Densities of states near the Fermi level: crystals of space group Pm

This table holds calculated densities of states near the Fermi level for 13 crystals of space group Pm. The method is r2SCAN, and the program is the unnamed code. Before these calculations, the structures had been relaxed with PBEsol. The mean atomic mass is not a calculated result. It follows from the formula.

```
crystal,DOS within 0.2 eV of the Fermi level (states/eV per atom),mean atomic mass (u)
CoNi3Si2Ge2,0.262,55
Cu3Ag3Sn2,0.221,94
Cd3Ni3Se4,0.460,83
HfTi3Si4,0.256,54
Ni3Cu3Sn2,0.453,76
Ti3Al2Ni3,0.820,47
Ni4Si3Ge,0.240,49
ZrHfSiGe,0.256,93
Pd4Si3Ge,0.222,73
Cd3Ni3Te4,0.453,102
Pt4Si3Ge,0.214,117
CoNi3Si4,0.244,43
VNi3Si4,0.411,42
```

The density of states near the Fermi level ranges from 0.214 states/eV per atom for Pt4Si3Ge up to 0.820 states/eV per atom for Ti3Al2Ni3. No clear link between the mean atomic mass and the density of states near the Fermi level shows up in these rows. The density of states near the Fermi level falls steadily down the group: Ni4Si3Ge 0.240 states/eV per atom, Pd4Si3Ge 0.222 states/eV per atom, Pt4Si3Ge 0.214 states/eV per atom.